Crystals of space group P3m1 that contain tin, calculated density, density of states near the Fermi level and volume per atom

The 12 crystals of space group P3m1 that contain tin in the table come with their density, density of states near the Fermi level and volume per atom. These are PBEsol results from GPAW 26.7.0.

| crystal | density (g/cm³) | DOS within 0.2 eV of the Fermi level (states/eV per atom) | volume per atom (Å³) |
|---|---|---|---|
| Si3Sn | 3.619 | 0.10 | 23.283 |
| Si5Sn3 | 4.117 | 0.08 | 25.034 |
| SiGe3Sn2 | 5.136 | 0.06 | 26.048 |
| SiGe3Sn4 | 5.317 | 0.12 | 28.139 |
| Ge5Sn | 5.369 | 0.05 | 24.837 |
| Ge5Sn3 | 5.506 | 0.16 | 27.117 |
| Ga5GeSn2 | 5.707 | 0.44 | 23.953 |
| SiSn2Pb | 6.150 | 0.17 | 31.907 |
| Sn3C | 6.663 | 0.51 | 22.935 |
| AuSn2SbTe5 | 7.683 | 0.53 | 28.678 |
| HgSnPbSe3 | 8.213 | 0.14 | 25.724 |
| InNiPdSn | 8.457 | 0.51 | 19.570 |

A higher density mostly goes with a higher density of states near the Fermi level here. Ge5Sn and Si3Sn go against this tendency. Ge5Sn has the higher density (5.369 g/cm³ against 3.619 g/cm³), but its density of states near the Fermi level is lower (0.05 states/eV per atom against 0.10 states/eV per atom). Among the entries, 5 contain silicon. Their density of states near the Fermi level averages 0.11 states/eV per atom, while the other crystals average 0.33 states/eV per atom.